Table of point defects in crystals that contain nitrogen with defect formation energy and outward shift of the neighbours

Here are 12 point defects in crystals that contain nitrogen with their defect formation energy and outward shift of the neighbours. These values come from PBEsol calculations run in Quantum ESPRESSO.

| crystal | crystal structure | defect | defect formation energy (eV) | mean outward shift of neighbours (Å) |
|---|---|---|---|---|
| Ge3Sn3N8 | Pm | Ge vacancy (site 2 of 3), cell of 27 atoms | 8.1 | 0.29 |
| Al2In2PN3 | Pm | N vacancy (site 1 of 3), −2.4% biaxial strain in the (001) plane, cell of 31 atoms | -1.1 | 0.29 |
| ScAlN2 | P3m1 | Sc-on-Al antisite, cell of 36 atoms | -1.1 | 0.13 |
| Zr6CN5 | P-3m1 | Zr vacancy (site 2 of 3), cell of 35 atoms | 3.9 | 0.11 |
| ZnGeN2 | R-3m | Zn vacancy, cell of 27 atoms | 2.3 | 0.09 |
| Sc3GaIn4N8 | P3m1 | In-on-Sc antisite (site 2 of 3), cell of 48 atoms | 3.7 | 0.07 |
| Zr2Ti2CN3 | R3m | Zr-on-Ti antisite (next to 3 C and 3 N), cell of 32 atoms | 0.2 | 0.06 |
| Sc2Al3GaN6 | Cm | Sc vacancy (site 1 of 2), cell of 35 atoms | 10.0 | 0.04 |
| WN | NiAs type | W vacancy, cell of 35 atoms | -0.7 | -0.01 |
| AlGa4InN6 | P3m1 | N vacancy (site 4 of 6), cell of 35 atoms | 3.8 | -0.05 |
| Al3InN4 | Cm | N vacancy (site 1 of 4), cell of 31 atoms | 2.9 | -0.06 |
| AlBN2 | R3m | B-on-Al antisite, cell of 64 atoms | -0.2 | -0.20 |

In this table I can't see any clear relation between outward shift of the neighbours and defect formation energy. For clarity: the defects carry no charge, and the energies assume atoms are exchanged with the pure elements.